Calculated density and mean nearest-neighbour distance of crystals that contain indium

This table contains calculated density and mean nearest-neighbour distance for 6 crystals that contain indium. Method: PBE+D4. Code: the unnamed code. Unlike the other columns, the mean atomic mass requires no calculation beyond the formula.

| crystal | structure | density (g/cm³) | mean atomic mass (u) | mean nearest-neighbour distance (Å) |
|---|---|---|---|---|
| InP | wurtzite | 4.737 | 72.9 | 2.5491 |
| In2AsP | P-4m2 | 5.165 | 83.9 | 2.5895 |
| In4TeSe2S | P3m1 | 5.379 | 97.1 | 2.6786 |
| In2TeSe | R3m | 5.640 | 109.1 | 2.7541 |
| AlIn2BN4 | I-4 | 6.000 | 40.4 | 1.7876 |
| GaInN2 | R-3m | 7.998 | 53.1 | 2.1928 |

Each crystal occupies the same rank in mean nearest-neighbour distance as in mean atomic mass. The mean nearest-neighbour distance is largest for In2TeSe and smallest for AlIn2BN4, at 2.7541 Å and 1.7876 Å respectively.